## Crystals that contain zirconium: maximum zone-centre phonon frequency without LO shift, minimum direct gap and effective hole mass

Listed are 6 crystals that contain zirconium together with their maximum zone-centre phonon frequency without LO shift, minimum direct gap and effective hole mass. The numbers come from calculations with r2SCAN+D3(BJ), run in the unnamed code. The mean atomic mass column is derived from the formula and is not a computed property. Keep in mind that such calculations say nothing about whether each of these crystals can actually be made. Some are known only from calculations.

```
crystal    structure  max. phonon at Γ, no LO shift (cm⁻¹)  mean atomic mass (u)  minimum direct gap (eV)  hole mass (mₑ)
ZrSnSe2S2       P3m1                                 330.5                    72                    1.574            0.35
ZrTiSe2S2       P3m1                                 346.2                    60                    0.442            0.20
Zr3HfS8        P-4m2                                 388.2                    59                    1.169            0.42
SrZrTeO2      P4/mmm                                 331.4                    68                    2.320            1.94
ZrGeO4          Cmmm                                 813.6                    38                    2.014            1.70
ZrSiC2        P6_3mc                                 828.9                    36                    1.159            0.70
```

There is a general tendency for a larger effective hole mass to go with a larger minimum direct gap. Do not expect it to hold for every pair. A case that breaks the pattern is ZrSiC2. Its effective hole mass of 0.70 mₑ is larger than the 0.35 mₑ of ZrSnSe2S2, and yet its minimum direct gap, at 1.159 eV, is smaller than the 1.574 eV of ZrSnSe2S2. For the 3 entries that contain sulfur, the effective hole mass averages 0.32 mₑ. For all other entries the average is 1.45 mₑ. The largest effective hole mass in the table belongs to SrZrTeO2, at 1.94 mₑ. At the other end, ZrTiSe2S2 has the smallest effective hole mass, at 0.20 mₑ.